This table gives calculated band gap and formation energy for 15 crystals of space group Pm. The method is PBE, and the calculations were done in Quantum ESPRESSO. The mean atomic mass is not a calculated result. It follows from the chemical formula.

| crystal | mean atomic mass (u) | band gap (eV) | formation energy (eV/atom) |
|---|---|---|---|
| PtIr3Si3Ge | 116.1 | 0.0 | -0.629 |
| HfTa3Si2Ge2 | 115.3 | 0.0 | -0.315 |
| CoPt3Si2Ge2 | 105.7 | 0.0 | -0.509 |
| Pt2Ru2Si3Ge | 93.6 | 0.0 | -0.592 |
| W4Si7Ge | 83.7 | 0.0 | -0.272 |
| GaIn3N4 | 58.8 | 0.0 | -0.018 |
| Sr2AlIn3S8 | 57.4 | 2.4 | -1.147 |
| AlIn2AsN4 | 48.4 | 0.3 | -0.039 |
| WSi2PbO8 | 47.9 | 0.5 | -1.990 |
| TiNb2WO8 | 45.5 | 0.0 | -2.460 |
| Ba2SrTi3O9 | 43.3 | 2.3 | -3.111 |
| CaZn3O4 | 37.5 | 1.4 | -1.740 |
| ZrGe3O8 | 36.4 | 2.9 | -1.958 |
| LiAgCO3 | 29.1 | 1.5 | -1.263 |
| Li2H2SO | 10.7 | 3.1 | -1.068 |

There is a broad trend in the table. A larger band gap tends to go with a lower mean atomic mass, though not in every case. Sr2AlIn3S8 and TiNb2WO8 go against this. Although Sr2AlIn3S8 has the larger band gap of the two (2.4 eV and 0.0 eV), its mean atomic mass of 57.4 u is higher than the 45.5 u of TiNb2WO8.